Table of electron affinity and minimum direct gap for films with (010) faces

The table below lists electron affinity and minimum direct gap for 9 films with (010) faces. These are calculated values, obtained with HSEsol using VASP. All structures used here come from an earlier relaxation with HSE06.

```
crystal         crystal structure    film  electron affinity (eV)  minimum direct gap (eV)
Mg6Se5S(010)                 C2/m   5.7 Å                     4.1                      1.0
Sr2MgSb2(010)              Cmc2_1   8.8 Å                     2.1                      1.3
KTlO(010)                    C2/m   5.4 Å                     2.2                      1.5
Al4GaAsP4(010)                 Cm   7.8 Å                     4.2                      2.2
InAlN2(010)                Pna2_1  13.3 Å                     3.8                      2.5
Al4Sb2AsP(010)                 Cm   4.1 Å                     3.6                      2.5
Ga2O3(010)                   Pbcn  10.0 Å                     5.2                      2.6
NbAlO4(010)              P2_12_12   7.4 Å                     3.7                      3.9
CaAl2O4(010)               P2_1/m   9.4 Å                     1.0                      5.4
```

For these crystals, knowing the minimum direct gap does not help much in guessing the electron affinity. At the top end of the minimum direct gap column sits CaAl2O4(010) with 5.4 eV. At the bottom end sits Mg6Se5S(010) with 1.0 eV.